Calculated with AM05 in Quantum ESPRESSO 7.5, the maximum zone-centre phonon frequency without LO shift and band gap of 11 crystals of three elements are collected in the table below.

| crystal | structure | max. phonon at Γ, no LO shift (cm⁻¹) | band gap (eV) |
|---|---|---|---|
| NbAlO4 | P-4m2 | 727.1 | 2.2 |
| BaGeO3 | Amm2 | 719.5 | 1.1 |
| KNbO3 | P4mm | 611.1 | 1.6 |
| LuYO3 | P3m1 | 515.4 | 4.4 |
| BaZrO3 | cubic perovskite | 485.5 | 3.1 |
| CaLiP | P-62m | 396.8 | 1.3 |
| GaAlSb2 | P-4m2 | 323.9 | 0.4 |
| SrCu2S2 | I4/mmm | 306.1 | 0.9 |
| ZrCoAs | half-Heusler | 258.7 | 1.2 |
| CaCdPt2 | Heusler | 236.0 | 0.0 |
| YInAu2 | Heusler | 152.3 | 0.0 |

The maximum zone-centre phonon frequency without LO shift and the band gap mostly rise together across the table. Compare BaGeO3 with BaZrO3: the maximum zone-centre phonon frequency without LO shift is 719.5 cm⁻¹ against 485.5 cm⁻¹, while the band gap is 1.1 eV against 3.1 eV, so BaGeO3 has the smaller band gap despite the higher maximum zone-centre phonon frequency without LO shift. At 727.1 cm⁻¹, the maximum zone-centre phonon frequency without LO shift of NbAlO4 is the highest in the set, and at 152.3 cm⁻¹, that of YInAu2 is the lowest.

AM05 usually gives band gaps below the measured values.